Calculations with PBEsol in GPAW 26.7.0 gave the defect formation energy, maximum shift of a host atom and outward shift of the neighbours shown here. The table contains 14 germanium vacancies.

```
crystal	crystal structure	defect	defect formation energy (eV)	max. shift of a host atom (Å)	mean outward shift of neighbours (Å)
GeSnO4	Pmn2_1	Ge vacancy, cell of 23 atoms	11.77	0.315	0.123
GeSe	–	Ge vacancy, sheet, cell of 35 atoms	0.50	0.162	0.100
CaBe2Ge2	P4/nmm	Ge vacancy (5-fold site), cell of 29 atoms	2.69	0.091	0.088
WSiGe	I4mm	Ge vacancy, cell of 26 atoms	2.15	0.220	-0.036
Si3Ge	Pmn2_1	Ge vacancy, +1.5% biaxial strain in the (001) plane, cell of 31 atoms	3.81	0.252	-0.209
GeBiSbTe4	–	Ge vacancy, sheet, cell of 27 atoms	1.56	0.265	-0.252
Si5Ge2SnC4	Cm	Ge vacancy (next to 4 Si), cell of 23 atoms	0.05	0.770	-0.292
SiGe3	P-6m2	Ge vacancy (site 3 of 3), cell of 31 atoms	2.12	0.351	-0.323
Si4Ge	R3m	Ge vacancy (site 1 of 2), cell of 29 atoms	3.35	0.658	-0.388
Si7Ge5	P3m1	Ge vacancy (site 4 of 5), cell of 35 atoms	3.14	0.667	-0.439
Si2Ge	I-4m2	Ge vacancy, cell of 29 atoms	3.40	0.550	-0.446
Ge7Sn	Amm2	Ge vacancy (site 2 of 5), cell of 31 atoms	1.61	1.440	-0.456
Si4Ge5Sn	I-4	Ge vacancy (next to 4 Si), cell of 39 atoms	3.41	0.496	-0.474
Ge3As4	P31c	Ge vacancy (site 2 of 2), cell of 27 atoms	0.69	2.203	-0.617
```

The outward shift of the neighbours and the maximum shift of a host atom tend to move in opposite directions. Where the outward shift of the neighbours is larger, the maximum shift of a host atom is mostly smaller. Against the trend, the maximum shift of a host atom of the Ge vacancy in Si5Ge2SnC4 is larger than that of the Ge vacancy in Si4Ge5Sn, at 0.770 Å against 0.496 Å. This holds although the outward shift of the neighbours of the Ge vacancy in Si5Ge2SnC4 is larger, at -0.292 Å against -0.474 Å. Likewise, the Ge vacancy in GeSnO4 runs against the tendency when compared with the Ge vacancy in WSiGe. Its outward shift of the neighbours of 0.123 Å is larger than the -0.036 Å of the Ge vacancy in WSiGe. Its maximum shift of a host atom of 0.315 Å is larger than the 0.220 Å of the Ge vacancy in WSiGe.